## Computed density, volume per atom, formation energy and minimum direct gap for crystals of two elements

The table lists density, volume per atom, formation energy and minimum direct gap for 10 crystals of two elements, calculated with PBE+D3(BJ) in GPAW.

<table>
<tr><th>crystal</th><th>structure</th><th>density (g/cm³)</th><th>volume per atom (Å³)</th><th>formation energy (eV/atom)</th><th>minimum direct gap (eV)</th></tr>
<tr><td>WSe2</td><td>P6_3/mmc</td><td>9.555</td><td>19.80</td><td>-0.5622</td><td>1.57</td></tr>
<tr><td>WO2</td><td>R3m</td><td>10.375</td><td>11.52</td><td>-1.9130</td><td>1.53</td></tr>
<tr><td>GaN</td><td>zinc blende</td><td>5.819</td><td>11.95</td><td>-0.4884</td><td>1.55</td></tr>
<tr><td>MnS2</td><td>P-1</td><td>4.217</td><td>15.63</td><td>-0.6885</td><td>0.32</td></tr>
<tr><td>In2Se3</td><td>Imm2</td><td>5.421</td><td>28.58</td><td>-0.4907</td><td>0.25</td></tr>
<tr><td>CuI</td><td>zinc blende</td><td>5.852</td><td>27.02</td><td>-0.2850</td><td>1.22</td></tr>
<tr><td>GaSe</td><td>P6_3mc</td><td>5.020</td><td>24.59</td><td>-0.5658</td><td>0.82</td></tr>
<tr><td>CuI</td><td>P-3m1</td><td>6.126</td><td>25.81</td><td>-0.3001</td><td>1.58</td></tr>
<tr><td>BN</td><td>wurtzite</td><td>3.507</td><td>5.88</td><td>-1.2617</td><td>8.32</td></tr>
<tr><td>CdS</td><td>rock salt</td><td>6.049</td><td>19.83</td><td>-0.6454</td><td>1.90</td></tr>
</table>

Density and minimum direct gap show no clear relation in this table. WO2 has the highest density, 10.375 g/cm³. BN has the lowest, 3.507 g/cm³.